## Crystals of three elements: longitudinal speed of sound, elastic constant C33 and minimum direct gap

The table below gives the longitudinal speed of sound, elastic constant C33 and minimum direct gap of 18 crystals of three elements, calculated with PBE in the unnamed plane-wave code.

```
crystal,longitudinal speed of sound (km/s),C33 (GPa),minimum direct gap (eV)
HfGeN2 (R-3m),5.673,329.0,1.07
Ag3SI (R3),2.862,50.3,0.85
NaBiTe2 (R-3m),2.811,36.4,1.28
LiAuO (I4/mmm),3.357,80.6,1.52
Zn3TeS2 (P3m1),4.505,112.4,0.24
KNbO3 (R3m),5.600,190.8,3.39
ScAlO3 (R3c),8.839,249.2,4.81
AgHF2 (R-3m),3.268,56.7,1.70
AlGa4As5 (I-4m2),4.934,100.2,0.45
ZnCdSe2 (R3m),3.782,91.0,0.61
Ga3In2N5 (R-3m),6.370,401.2,0.72
Sn4SeS7 (R3m),3.992,79.6,0.97
GaIn3O6 (R-3),5.563,159.1,1.24
YInO3 (R32),6.081,185.6,2.72
ZnSnP2 (I-42d),5.156,101.6,0.68
K6BiAs (P4/mmm),2.730,15.8,0.27
GaAlAs2 (R3m),5.213,132.3,0.68
AlCuSe2 (I-42d),4.699,89.3,0.84
```

If we sort the table by elastic constant C33, Ga3In2N5 comes out on top with 401.2 GPa and K6BiAs at the bottom with 15.8 GPa. As a rule, the crystals with a higher longitudinal speed of sound also have a higher elastic constant C33, though the rule is not strict. The tendency does not hold everywhere. Take AlGa4As5 and Zn3TeS2: AlGa4As5 has the higher longitudinal speed of sound, 4.934 km/s against 4.505 km/s, but its elastic constant C33 of 100.2 GPa is lower than the 112.4 GPa of Zn3TeS2.